The table below holds calculated values of mean nearest-neighbour distance and formation energy for 7 crystals of space group P6_3mc. All of them come from SevenNet-0 runs in SevenNet.

```
crystal,mean nearest-neighbour distance (Å),formation energy (eV/atom)
K2NaP,3.094,-0.230
RbCdBr3,3.023,-1.348
YAuSn,2.890,-0.853
NbMnFe4,2.456,-0.098
TaMnFe4,2.450,-0.134
VMnFe4,2.403,-0.048
AgSnN,2.384,0.358
```

Of all entries, AgSnN reaches the highest formation energy (0.358 eV/atom), while RbCdBr3 stays at the lowest (−1.348 eV/atom). Crystals with a higher formation energy mostly have a smaller mean nearest-neighbour distance. Compare K2NaP with RbCdBr3: K2NaP has the higher formation energy (−0.230 eV/atom versus −1.348 eV/atom) but the larger mean nearest-neighbour distance (3.094 Å versus 3.023 Å). The series VMnFe4 −0.048 eV/atom, NbMnFe4 −0.098 eV/atom, TaMnFe4 −0.134 eV/atom replaces one element by the next heavier member of its group, and the formation energy decreases each time.